## Ionisation energy and mean nearest-neighbour distance for films that contain fluorine

For 13 films that contain fluorine, the table gives the ionisation energy and mean nearest-neighbour distance, as calculated with PBE in SIESTA.

```json
[
  {"crystal": "LiAlF4(110)", "crystal structure": "–", "film": "9 Å, F at the surface", "ionisation energy (eV)": 9.54, "mean nearest-neighbour distance (Å)": 1.74},
  {"crystal": "Li3Al3Cl2F10(110)", "crystal structure": "–", "film": "9 Å, Cl at the surface", "ionisation energy (eV)": 7.97, "mean nearest-neighbour distance (Å)": 1.80},
  {"crystal": "Li3Al3Br2F10(110)", "crystal structure": "–", "film": "9 Å, Br at the surface", "ionisation energy (eV)": 7.13, "mean nearest-neighbour distance (Å)": 1.81},
  {"crystal": "Cs2SiF6(110)", "crystal structure": "Fm-3m", "film": "6.3 Å", "ionisation energy (eV)": 7.49, "mean nearest-neighbour distance (Å)": 2.02},
  {"crystal": "YF3(10-10)", "crystal structure": "P-3m1", "film": "13.6 Å", "ionisation energy (eV)": 8.72, "mean nearest-neighbour distance (Å)": 2.23},
  {"crystal": "YOF(0001)", "crystal structure": "R-3m", "film": "12.5 Å", "ionisation energy (eV)": 6.09, "mean nearest-neighbour distance (Å)": 2.33},
  {"crystal": "CaF2(111)", "crystal structure": "fluorite", "film": "12.5 Å", "ionisation energy (eV)": 7.68, "mean nearest-neighbour distance (Å)": 2.38},
  {"crystal": "CdF2(111)", "crystal structure": "fluorite", "film": "19.0 Å", "ionisation energy (eV)": 8.02, "mean nearest-neighbour distance (Å)": 2.38},
  {"crystal": "SrF2(110)", "crystal structure": "fluorite", "film": "6.1 Å", "ionisation energy (eV)": 5.75, "mean nearest-neighbour distance (Å)": 2.47},
  {"crystal": "K2NaF3(110)", "crystal structure": "–", "film": "11 Å, Na at the surface", "ionisation energy (eV)": 5.94, "mean nearest-neighbour distance (Å)": 2.49},
  {"crystal": "K2AgF3(110)", "crystal structure": "–", "film": "11 Å, Ag at the surface", "ionisation energy (eV)": 6.12, "mean nearest-neighbour distance (Å)": 2.54},
  {"crystal": "PbF2(111)", "crystal structure": "fluorite", "film": "10.4 Å", "ionisation energy (eV)": 6.61, "mean nearest-neighbour distance (Å)": 2.54},
  {"crystal": "KF(110)", "crystal structure": "–", "film": "11 Å, K at the surface", "ionisation energy (eV)": 5.20, "mean nearest-neighbour distance (Å)": 2.61}
]
```

Mean nearest-neighbour distance and ionisation energy mostly run opposite: a larger mean nearest-neighbour distance usually means a lower ionisation energy. Counterexample: CdF2(111) and Li3Al3Br2F10(110). Mean nearest-neighbour distance: 2.38 Å and 1.81 Å. Ionisation energy: 8.02 eV and 7.13 eV. So CdF2(111) has the larger mean nearest-neighbour distance and yet the higher ionisation energy. Likewise, K2AgF3(110) has a larger mean nearest-neighbour distance than SrF2(110) (2.54 Å compared with 2.47 Å), whereas its ionisation energy is higher (6.12 eV compared with 5.75 eV). Of all entries, KF(110) has the largest mean nearest-neighbour distance and LiAlF4(110) the smallest: 2.61 Å and 1.74 Å.